### Crystals of space group P6_3mc and their lattice parameter a, density and band gap

Here we have 11 crystals of space group P6_3mc, and for each of them the lattice parameter a, density and band gap as calculated with SCAN. The calculations were run in VASP 6.6.1.

| crystal | a (Å) | density (g/cm³) | band gap (eV) |
|---|---|---|---|
| KSnAs | 4.1295 | 4.10 | 0.56 |
| HfSi2C3 | 3.2094 | 6.24 | 1.29 |
| TaSiC2 | 3.1928 | 7.95 | 0.00 |
| TaC | 3.3965 | 11.65 | 0.00 |
| NbSiC2 | 3.2226 | 4.85 | 0.00 |
| Si2GeC3 | 3.1321 | 4.19 | 2.23 |
| WC | 3.1238 | 13.03 | 0.00 |
| HfC | 3.6159 | 10.31 | 1.02 |
| SiC | 3.0738 | 3.23 | 2.60 |
| MoSiC2 | 3.0974 | 5.31 | 0.00 |
| WSiC2 | 3.0861 | 8.49 | 0.00 |

- The lattice parameter a and the density do not appear to be connected in any evident way here.
- A close match in lattice parameter a does not guarantee one in density. WC and WSiC2, at 3.1238 Å and 3.0861 Å, have densities of 13.03 g/cm³ and 8.49 g/cm³.
- No crystal in the table exceeds KSnAs in lattice parameter a, which reaches 4.1295 Å there, and none falls below SiC, at 3.0738 Å.
- The 7 crystals that contain silicon have a mean lattice parameter a of 3.1449 Å, the others one of 3.5664 Å.